### Crystals that contain silicon: densities

We calculated densities for 14 crystals that contain silicon with PBE, running the unnamed code. The values follow. Unlike the other columns, mean atomic mass is taken from the formula, not calculated.

| crystal | mean atomic mass (u) | density (g/cm³) |
|---|---|---|
| Si2N (Immm) | 23 | 2.1 |
| SrSi4 (Cmmm) | 40 | 3.0 |
| SiSe (zinc blende) | 54 | 3.1 |
| Si2C3 (R-3c) | 18 | 3.2 |
| SiC (Cmcm) | 20 | 3.3 |
| Ga2Si (Pn-3m) | 56 | 3.5 |
| Si3As (Im-3m) | 40 | 3.9 |
| ZrSi2 (P4/mmm) | 49 | 4.1 |
| GaSiP (P4/nmm) | 43 | 4.2 |
| Si2Sn (P-6m2) | 58 | 4.6 |
| TiMoSi4 (Cmmm) | 43 | 5.1 |
| SiSe3 (Cu3Au type) | 66 | 5.5 |
| RhSi (P2_13) | 65 | 8.3 |
| WSi2 (CdI2 type) | 80 | 9.0 |

Density and mean atomic mass tend to rise together in this table. Si3As and SiSe go against this tendency. The density of Si3As is 3.9 g/cm³ and that of SiSe is 3.1 g/cm³, but the mean atomic mass of Si3As, 40 u, is lower than that of SiSe, 54 u.

SiSe is less dense than Si3As despite heavier atoms. Its atoms take up more room, at 28.9 Å³ against 17.1 Å³ per atom, and that accounts for the difference. TiMoSi4 and Ga2Si are also an exception: TiMoSi4 has the higher density (5.1 g/cm³ against 3.5 g/cm³), yet its mean atomic mass is lower (43 u against 56 u). Although the atoms of Ga2Si are heavier than those of TiMoSi4, Ga2Si is less dense. The reason is the volume per atom, 26.4 Å³ for Ga2Si against 13.9 Å³ for TiMoSi4. WSi2 has the highest density in the table, 9.0 g/cm³. The lowest belongs to Si2N, with 2.1 g/cm³.